## Defect formation energy and maximum shift of a host atom across point defects in crystals that contain phosphorus, calculated values

The defect formation energy and maximum shift of a host atom of 10 point defects in crystals that contain phosphorus are tabulated below. I obtained them from calculations with PBE, carried out in the unnamed code.

| crystal | crystal structure | defect | defect formation energy (eV) | max. shift of a host atom (Å) |
|---|---|---|---|---|
| Ga4AsP3 | Amm2 | P vacancy (site 2 of 2), cell of 31 atoms | 3.3 | 0.45 |
| Ta4As3P | C2 | Ta vacancy (site 2 of 3), cell of 31 atoms | 3.1 | 0.13 |
| Al5AsP4 | R3m | P-on-Al antisite (site 2 of 5), cell of 70 atoms | 2.7 | 0.19 |
| AlGa4In3P8 | Pm | P vacancy (site 8 of 8), cell of 31 atoms | 2.7 | 0.60 |
| Ga4In3As2P5 | Cm | P vacancy (site 3 of 5), cell of 27 atoms | 2.5 | 0.48 |
| AlIn3P4 | P-43m | P-on-In antisite, cell of 32 atoms | 2.2 | 0.11 |
| Co3Ni3P4 | Pmm2 | P vacancy (next to 4 Co and 3 Ni), cell of 29 atoms | 1.9 | 0.24 |
| Ga4P3N | P-4m2 | P interstitial, cell of 33 atoms | 1.2 | 0.92 |
| MoPBr | – | P-on-Br antisite, sheet, cell of 36 atoms | -0.1 | 0.09 |
| In4As2PN | Cm | O interstitial, cell of 33 atoms | -1.6 | 0.49 |

Within this table, the defect formation energy does not follow the maximum shift of a host atom in either direction. The defect formation energy ranges from -1.6 eV for the O interstitial in In4As2PN to 3.3 eV for the P vacancy in Ga4AsP3. The defect energies apply to neutral defects and to atoms exchanged with the pure elements.